This table contains calculated values of formation energy and lattice parameter a for 10 crystals of space group P3m1 that contain silicon. The calculations used PW91 and were carried out in VASP. The mean atomic mass follows from the chemical formula and is therefore not an output of the calculations.

| crystal | formation energy (eV/atom) | mean atomic mass (u) | a (Å) |
|---|---|---|---|
| SiGe | 0.026 | 50.4 | 3.950 |
| Si3Ge2C | 0.344 | 40.3 | 3.693 |
| ZrHfSiO6 | -2.864 | 43.8 | 3.584 |
| SiSnPbC | 0.621 | 91.5 | 3.490 |
| BaSiCO | -0.856 | 48.4 | 3.416 |
| TaNbSi | -0.042 | 100.6 | 3.369 |
| TaSi3C4 | -0.143 | 39.2 | 3.153 |
| NbSi3C4 | -0.135 | 28.2 | 3.147 |
| WMoSi2C4 | 0.245 | 48.0 | 3.114 |
| TiTaSi | -0.068 | 85.6 | 3.029 |

No clear relation between lattice parameter a and formation energy is seen in this table.